Take 9 crystals of space group Imm2 that contain nitrogen. Their density of states near the Fermi level, volume per atom and density, as listed below, were obtained from PBE calculations in CP2K 2026.2.

```
crystal	DOS within 0.2 eV of the Fermi level (states/eV per atom)	volume per atom (Å³)	density (g/cm³)
Ti2MoCN2	0.4	9.935	6.454
TiTaN2	0.6	10.357	10.294
HfNbVN3	0.4	10.539	9.568
HfNb3N4	0.3	10.928	9.748
ZrTiNbN3	0.4	10.973	6.911
ZrHfTaNb2N5	0.4	11.168	10.505
Ti3MoN2	0.7	12.588	5.883
Hf3MoN2	0.5	14.785	12.344
Zr3MoN2	0.6	15.396	7.148
```

Now compare the density with the density of states near the Fermi level. In this table there is no clear relation between them.